Density and volume per atom of crystals of space group Cm

This entry covers 8 crystals of space group Cm. Their density and volume per atom come from SevenNet-0 calculations run in SevenNet. The column for the mean atomic mass is taken from the formula rather than from the calculations.

| crystal | density (g/cm³) | volume per atom (Å³) | mean atomic mass (u) |
|---|---|---|---|
| YSc4AlGaN7 | 4.83 | 11.4 | 33 |
| HfTi2GeO8 | 5.38 | 12.2 | 40 |
| Al2Ga2AsN3 | 4.64 | 13.9 | 39 |
| SrZrO3 | 4.87 | 15.5 | 45 |
| Zn2SeS | 4.58 | 21.9 | 60 |
| Al2Ga3InAs6 | 4.65 | 24.6 | 69 |
| AlGa2SbAs2 | 4.74 | 25.6 | 73 |
| Cd3Pb3Te3SeS2 | 7.32 | 28.1 | 124 |

Of all the crystals listed, Cd3Pb3Te3SeS2 comes out with the largest volume per atom (28.1 Å³), while YSc4AlGaN7 has the smallest (11.4 Å³). As a rule, the volume per atom and the mean atomic mass go up together here, though not in every case. It does not hold for Al2Ga2AsN3 and HfTi2GeO8. Here the crystal with the larger volume per atom, Al2Ga2AsN3 (13.9 Å³ against 12.2 Å³), is also the one whose mean atomic mass is lower (39 u against 40 u). Whether all of these crystals can be made is not something these calculations show. A few of them exist only on paper.